Below are HSE06 values of mean nearest-neighbour distance, electron affinity and surface energy for 12 films that contain aluminium, all calculated with VASP.

```
crystal             crystal structure    film  mean nearest-neighbour distance (Å)  electron affinity (eV)  surface energy (J/m²)
ZnAlSbTe(11-20)                   R3m   6.5 Å                               2.6250                     4.3                  0.474
ZnAlAsSe(11-20)                   R3m   6.0 Å                               2.4070                     4.2                  0.628
Al4GaAsP4(010)                     Cm   7.8 Å                               2.3402                     4.1                  0.907
AlCdAsSe(11-20)                   R3m   6.2 Å                               2.4510                     4.1                  0.536
AlGa2As2P(010)                   Imm2  17.8 Å                               2.3926                     4.0                  0.660
Al3Ga3Sb2As3P(010)                 Cm  18.4 Å                               2.4502                     4.0                  0.626
Al2BAs3(010)                     Imm2  17.1 Å                               2.2199                     3.8                  1.042
Al2AsP(100)                    Pmn2_1   9.8 Å                               2.3599                     3.7                  0.799
NbAlO4(010)                  P2_12_12   4.9 Å                               1.8233                     3.4                  1.022
AlInAs2(11-20)                   P3m1   4.1 Å                               2.4486                     3.4                  0.482
AlBN2(11-20)                      R3m   4.3 Å                               1.5663                     3.2                  1.743
CaAl2O4(010)                   P2_1/m   7.5 Å                               1.9288                     1.1                  0.976
```

A higher surface energy mostly goes with a smaller mean nearest-neighbour distance, though not in every case. Compared with AlInAs2(11-20), AlCdAsSe(11-20) has a higher surface energy (0.536 J/m² versus 0.482 J/m²) and yet a larger mean nearest-neighbour distance (2.4510 Å versus 2.4486 Å). The mean surface energy is 0.710 J/m² among the 8 crystals that contain arsenic and 1.054 J/m² among the rest. ZnAlSbTe(11-20) sits at the bottom of the surface energy range with 0.474 J/m², and AlBN2(11-20) at the top with 1.743 J/m².